For each of 10 crystals of space group Fmm2, the table gives the bulk modulus, density and Young's modulus as calculated with SevenNet-0 in SevenNet.

| crystal | bulk modulus (GPa) | density (g/cm³) | Young's modulus (GPa) |
|---|---|---|---|
| Cd3Br3ClF2 | 25.16 | 3.9 | 18.28 |
| Ag2HgGeSe2S2 | 45.09 | 5.7 | 27.53 |
| CdAg2GeSe2S2 | 46.29 | 5.1 | 28.90 |
| ZnAg2GeSe2S2 | 48.63 | 5.0 | 36.28 |
| GaIn3As2P2 | 53.25 | 4.9 | 60.60 |
| Ga3InAs2P2 | 64.75 | 4.8 | 72.96 |
| CdRh2GePb2 | 78.92 | 10.8 | 57.91 |
| Ti3Co2Mo | 162.50 | 6.8 | 76.68 |
| NiIr3Si2Ge2 | 185.64 | 12.2 | 97.86 |
| La3Fe4Os4B6 | 200.14 | 10.7 | 155.98 |

The density is highest for NiIr3Si2Ge2 and lowest for Cd3Br3ClF2, at 12.2 g/cm³ and 3.9 g/cm³ respectively. A higher density mostly goes with a higher bulk modulus in these crystals. A deviation: Ag2HgGeSe2S2 has density 5.7 g/cm³ and bulk modulus 45.09 GPa, while Ga3InAs2P2 has density 4.8 g/cm³ and bulk modulus 64.75 GPa. Although the density of Ag2HgGeSe2S2 is higher, its bulk modulus is lower. Similar density does not imply similar bulk modulus: CdRh2GePb2 and La3Fe4Os4B6 have values of density of 10.8 g/cm³ and 10.7 g/cm³, yet values of bulk modulus of 78.92 GPa and 200.14 GPa.